**Calculated band gap, ionisation energy and electron affinity of films that contain tellurium**

Listed below are 8 films that contain tellurium, each with its band gap, ionisation energy and electron affinity, all calculated with LDA as implemented in GPAW. Relaxation of the crystal structures was carried out in advance with PBE.

| crystal | crystal structure | film | band gap (eV) | ionisation energy (eV) | electron affinity (eV) |
|---|---|---|---|---|---|
| Cd2HgTe3(100) | I-4m2 | 7.1 Å | 1.082 | 5.35 | 4.271 |
| Te5Se(100) | C2 | 17.5 Å | 0.310 | 5.09 | 4.777 |
| ZnTe(11-20) | wurtzite | 8.7 Å | 1.908 | 5.61 | 3.698 |
| GeTe(001) | Pnma | 8.5 Å | 0.675 | 4.78 | 4.100 |
| GeSnSb2Te5(010) | Cm | 6.2 Å | 0.760 | 4.66 | 3.898 |
| MgCdTe2(11-20) | R3m | 4.6 Å | 2.406 | 5.89 | 3.480 |
| Na2Te(110) | antifluorite | 15.5 Å | 1.877 | 4.88 | 3.004 |
| InTe(101) | I4/mcm | 5.5 Å | 0.327 | 4.76 | 4.438 |

Of the crystals listed, MgCdTe2(11-20) has the largest band gap, at 2.406 eV, and Te5Se(100) the smallest band gap, at 0.310 eV. As a rule, though with some exceptions, the crystals with a larger band gap are those with a smaller electron affinity. Cd2HgTe3(100) departs from this tendency. Its band gap is larger than that of GeTe(001) (1.082 eV against 0.675 eV), yet its electron affinity is larger (4.271 eV against 4.100 eV).